Let's look at 8 crystals of space group P4/mmm. We use the unnamed code with LDA to calculate their density of states near the Fermi level, volume per atom and formation energy, and the table sums them up. One column is not a calculated result: the mean atomic mass, which we read off the formula.

\begin{tabular}{lrrrr}
\hline
crystal & DOS within 0.2 eV of the Fermi level (states/eV per atom) & volume per atom (Å³) & mean atomic mass (u) & formation energy (eV/atom) \\
\hline
Mn4Co3Ni & 1.050 & 10.847 & 57 & 0.14 \\
MnFe5Co4 & 1.118 & 10.484 & 57 & 0.05 \\
InAuO2 & 0.406 & 13.865 & 86 & -0.37 \\
Sc2AlCo & 0.684 & 16.172 & 44 & -0.46 \\
ZrTiC2 & 0.158 & 11.191 & 41 & -0.83 \\
TiTaC2 & 0.290 & 10.255 & 63 & -0.87 \\
Ca2TiRuO6 & 0.314 & 11.020 & 33 & -2.79 \\
Sr2TiRuO6 & 0.342 & 11.436 & 42 & -2.88 \\
\hline
\end{tabular}

Sorting by volume per atom doesn't sort the crystals by mean atomic mass in any clear way. If we split the table, the 4 crystals that contain titanium average 10.976 Å³ in volume per atom, while the rest average 12.842 Å³.